## Outward shift of the neighbours, defect formation energy and density of states near the Fermi level of titanium vacancies

The outward shift of the neighbours, defect formation energy and density of states near the Fermi level shown for these 9 titanium vacancies come from PBEsol calculations run in Quantum ESPRESSO.

```
crystal  crystal structure                                                                                     defect  mean outward shift of neighbours (Å)  defect formation energy (eV)  DOS within 0.4 eV of the Fermi level (states/eV per atom)
ZrTiSi4               Amm2                                                               Ti vacancy, cell of 29 atoms                                −0.091                         2.989                                                      0.255
Zr2TiN3               P2/m                                                               Ti vacancy, cell of 23 atoms                                 0.139                         3.155                                                      0.308
ZrTi2N3              P-3m1                                                               Ti vacancy, cell of 23 atoms                                 0.085                         4.125                                                      0.337
TiNbCN              P4/mmm                                                               Ti vacancy, cell of 31 atoms                                 0.050                         4.253                                                      0.374
Ti5C2N3               R-3m                                                 Ti vacancy (site 2 of 3), cell of 39 atoms                                 0.072                         4.479                                                      0.267
Ti3CN2                Immm                                                 Ti vacancy (site 1 of 2), cell of 29 atoms                                 0.071                         5.203                                                      0.270
TiB2                P6/mmm                                                               Ti vacancy, cell of 23 atoms                                −0.003                         5.944                                                      0.190
Ti2CN               P4/mmm  Ti vacancy (next to 4 C and 2 N), +1% biaxial strain in the (001) plane, cell of 31 atoms                                 0.057                         6.867                                                      0.279
Ti3NbO8               Cmmm                                                 Ti vacancy (site 1 of 2), cell of 23 atoms                                 0.171                         9.842                                                      0.480
```

Of the crystals listed, the Ti vacancy in Ti3NbO8 has the largest outward shift of the neighbours, at 0.171 Å, and the Ti vacancy in ZrTiSi4 the smallest, at −0.091 Å. In most cases, a crystal with a higher density of states near the Fermi level also has a larger outward shift of the neighbours. One exception is the Ti vacancy in TiNbCN. It has a higher density of states near the Fermi level than the Ti vacancy in Ti5C2N3, 0.374 states/eV per atom against 0.267 states/eV per atom, but a smaller outward shift of the neighbours, 0.050 Å against 0.072 Å.